## Crystals of four elements: calculated bulk modulus, Debye temperature and Poisson's ratio

Using the unnamed code with PBEsol, I calculated the bulk modulus, Debye temperature and Poisson's ratio of 11 crystals of four elements, as listed below.

```
crystal      structure  bulk modulus (GPa)  elastic Debye temperature (K)  Poisson's ratio
Rb2Au2IBr5          P1                  15                          99.28            0.349
Gd4BiSbN4       P4/mmm                  45                         182.33            0.321
AlInBSb3            Cm                  60                         272.86            0.268
Sc2CuAgS4          I-4                  72                         193.10            0.437
LiScNCl            R3m                  72                         499.93            0.266
Ba2TaInO6       P4/mmm                 151                         454.52            0.261
TiPtSiGe        Pmn2_1                 151                         360.45            0.308
Ni7Cu4PdSn4       Pmmm                 170                         338.36            0.351
VMoSi2Ge2         Aem2                 182                         620.72            0.186
Sc3GaInN5          R3m                 208                         648.36            0.273
AlRuWC           P-6m2                 260                         441.55            0.326
```

Crystals with a higher Debye temperature mostly had a higher bulk modulus as well. One exception was LiScNCl: its Debye temperature was higher than that of Ni7Cu4PdSn4 (499.93 K against 338.36 K), yet its bulk modulus was lower (72 GPa against 170 GPa). VMoSi2Ge2 and AlRuWC broke the trend as well: VMoSi2Ge2 had the higher Debye temperature (620.72 K against 441.55 K), yet its bulk modulus was lower than that of AlRuWC (182 GPa against 260 GPa). AlRuWC had the highest bulk modulus in the table (260 GPa), and Rb2Au2IBr5 had the lowest bulk modulus (15 GPa).